Calculation setup: SevenNet-0, code SevenNet 0.13.0. The table gives Debye temperature and longitudinal speed of sound for 12 crystals that contain boron.

```
crystal         structure  elastic Debye temperature (K)  longitudinal speed of sound (km/s)
Cs4Ga3BSe12            P1                          77.07                                 1.8
Cs4GaB3Se12            P1                          95.61                                 1.9
In2BAs3              P3m1                         198.97                                 3.8
Ba3Mg2HgB3O9F3         R3                         271.85                                 4.5
La2BC3               Amm2                         300.76                                 4.9
Ba3Mg2CdB3O9F3         R3                         327.02                                 5.0
BSbO4              P3_121                         344.23                                 4.1
Fe6SiGeB              P-6                         429.54                                 5.8
ThMoB4               Cmmm                         431.92                                 5.8
InBN2               P-4m2                         471.02                                 6.3
MnFe2Ni3B6           Amm2                         495.41                                 6.6
Mn3CoB4                Pm                         548.95                                 6.7
```

In most cases, the crystal with the higher Debye temperature also has the higher longitudinal speed of sound. Compare BSbO4 with La2BC3: Debye temperature 344.23 K against 300.76 K, so BSbO4 has the higher Debye temperature. Its longitudinal speed of sound, 4.1 km/s, is still lower than the 4.9 km/s of La2BC3. The longitudinal speed of sound of Mn3CoB4 is the highest in the set (6.7 km/s), and that of Cs4Ga3BSe12 is the lowest (1.8 km/s).